I calculated the work function and density of states near the Fermi level of 12 films that contain aluminium with PBE, using GPAW 26.7.0, and put the results in the table below.

| crystal | crystal structure | film | work function (eV) | DOS within 0.2 eV of the Fermi level (states/eV per atom) |
|---|---|---|---|---|
| TiAlSi(001) | – | 7 Å, Al at the surface | 4.4 | 0.838 |
| Al2Ni(010) | P2_1/m | 7.0 Å | 4.2 | 0.544 |
| Al6Co(001) | C2/m | 6.3 Å | 4.1 | 0.533 |
| Al5Mo(10-10) | P6_322 | 8.5 Å | 4.1 | 0.528 |
| Al6Cu2Ru(10-10) | P-3m1 | 7.1 Å | 4.3 | 0.476 |
| Al4CuPt(100) | I422 | 12.3 Å | 4.3 | 0.428 |
| Al2Pt(110) | antifluorite | 8.4 Å | 4.5 | 0.398 |
| Al12Mo(001) | Im-3 | 7.6 Å | 4.1 | 0.397 |
| Al3Cu2(10-11) | P-3m1 | 8.8 Å | 4.2 | 0.387 |
| Y2AlGe2Sn(100) | C2/m | 5.2 Å | 3.1 | 0.387 |
| MgAlAu2(10-10) | P6_3/mmc | 3.8 Å | 4.0 | 0.374 |
| AlPt(110) | P4/mmm | 9.1 Å | 4.8 | 0.328 |

In this set, the work function and the density of states near the Fermi level don't seem to be connected in any obvious way. Of all the entries, TiAlSi(001) comes out with the highest density of states near the Fermi level (0.838 states/eV per atom), while the lowest density of states near the Fermi level belongs to AlPt(110) (0.328 states/eV per atom).